Data: outward shift of the neighbours, defect formation energy and maximum shift of a host atom of point defects in crystals that contain tantalum

The table lists outward shift of the neighbours, defect formation energy and maximum shift of a host atom for 10 point defects in crystals that contain tantalum, calculated with PBE in VASP.

| crystal | crystal structure | defect | mean outward shift of neighbours (Å) | defect formation energy (eV) | max. shift of a host atom (Å) |
|---|---|---|---|---|---|
| Ta2O5 | Cmmm | O vacancy (site 1 of 3), cell of 27 atoms | 0.06 | 5.76 | 0.2 |
| TiTaRu2 | P4/mmm | Ta-on-Ru antisite, cell of 32 atoms | 0.02 | 0.34 | 0.0 |
| TaNbO5 | C2/m | Nb-on-Ta antisite, cell of 28 atoms | 0.00 | 0.58 | 0.0 |
| TaMo3N4 | P-3m1 | Mo-on-Ta antisite, cell of 32 atoms | -0.01 | 0.80 | 0.0 |
| TaNbCN | R3m | Ta-on-Nb antisite, cell of 28 atoms | -0.02 | 0.11 | 0.0 |
| TaPt4MoSi6 | Pm | Si vacancy (site 1 of 6), cell of 23 atoms | -0.03 | 2.53 | 0.2 |
| TiTaAl4 | Amm2 | Al vacancy (site 3 of 4), cell of 35 atoms | -0.03 | 1.94 | 0.1 |
| HfTa2C3 | P-3m1 | Ta-on-Hf antisite, cell of 24 atoms | -0.03 | 0.94 | 0.0 |
| TiTaSi4 | F222 | Si vacancy (next to 9 Si, 2 Ta and 3 Ti), cell of 35 atoms | -0.04 | 2.14 | 0.1 |
| TaRuN | P4/nmm | Ta-on-Ru antisite, cell of 24 atoms | -0.14 | -1.77 | 0.1 |

- Of the crystals listed, the O vacancy in Ta2O5 has the largest outward shift of the neighbours and the Ta-on-Ru antisite in TaRuN the smallest.
- For these crystals, maximum shift of a host atom and outward shift of the neighbours are not related in any evident way.
- Mean outward shift of the neighbours: -0.06 Å for the 3 crystals that contain nitrogen, -0.01 Å for the rest.

Charge state: neutral. Reference for atoms added or removed: the pure elements.